The following data cover 11 point defects in crystals that contain selenium. Their distance to the site's neighbours and change in volume per atom were calculated with LDA, using Quantum ESPRESSO 7.5.

```
crystal	crystal structure	defect	mean distance to neighbours (Å)	change in volume (%)
HfSeS	Cm	16.7% Sb	2.85	-0.212
NiSe	NiAs type	In-doped, cell of 32 atoms	2.64	3.771
Pt3Se4S2	P3m1	25% Br	2.63	3.876
Cd8Se7S	Pm	7.14% As	2.55	-0.211
Pt4Te4Se3S	P3m1	25% As	2.52	-2.958
AlCuSe2	I-42d	Si-doped, cell of 32 atoms	2.44	0.378
WMoSeS3	P3m1	16.7% P	2.41	-0.882
Hg4TeSe2S	Amm2	6.25% Cu	2.41	-2.511
Mo4Te5Se3	Pm	20% P	2.39	-6.226
WSeO	P-6m2	12.5% Nb	2.13	-0.699
MoSeS	P-6m2	25% N	2.03	-4.376
```

The values of distance to the site's neighbours span the interval between MoSeS with 25% N, with 2.03 Å, and HfSeS with 16.7% Sb, with 2.85 Å. There is a general tendency for a larger change in volume per atom to be accompanied by a larger distance to the site's neighbours. Compare WSeO with 12.5% Nb with Pt4Te4Se3S with 25% As: the change in volume per atom is −0.699 % for WSeO with 12.5% Nb and −2.958 % for Pt4Te4Se3S with 25% As, so larger for WSeO with 12.5% Nb, whereas the distance to the site's neighbours of WSeO with 12.5% Nb, 2.13 Å, is smaller than that of Pt4Te4Se3S with 25% As, 2.52 Å. For the 3 crystals that contain molybdenum, the distance to the site's neighbours averages 2.28 Å. The remaining entries average 2.52 Å.